### Volume per atom, formation energy and density of states near the Fermi level for a set of crystals of space group P4/mmm that contain bismuth

The following table gathers 6 crystals of space group P4/mmm that contain bismuth, together with their volume per atom, formation energy and density of states near the Fermi level as calculated at the PBEsol level in VASP. Only the mean atomic mass stands apart here, as it is obtained from the formula and not from the calculations.

| crystal | mean atomic mass (u) | volume per atom (Å³) | formation energy (eV/atom) | DOS within 0.2 eV of the Fermi level (states/eV per atom) |
|---|---|---|---|---|
| ScTi2BiO6 | 44.57 | 11.6 | -2.425 | 0.780 |
| Sc6GaBiC2 | 57.25 | 17.9 | -0.749 | 0.496 |
| TiAlBi2O6 | 58.88 | 11.4 | -2.111 | 0.313 |
| LaRu2BiO6 | 64.60 | 12.1 | -1.448 | 0.804 |
| ZrZn4Bi2P2 | 92.52 | 22.0 | -0.080 | 0.278 |
| NaYBi6 | 170.72 | 29.0 | -0.293 | 0.480 |

The volume per atom is largest for NaYBi6, at 29.0 Å³, and smallest for TiAlBi2O6, at 11.4 Å³. As a rule, though not without exceptions, the crystals whose volume per atom is larger are also those whose formation energy is higher. Contrary to this tendency, ScTi2BiO6 has a larger volume per atom than TiAlBi2O6 (11.6 Å³ against 11.4 Å³), while its formation energy is lower (-2.425 eV/atom against -2.111 eV/atom). For the 3 crystals in the table that contain oxygen, the volume per atom averages 11.7 Å³. The other crystals have a mean volume per atom of 23.0 Å³.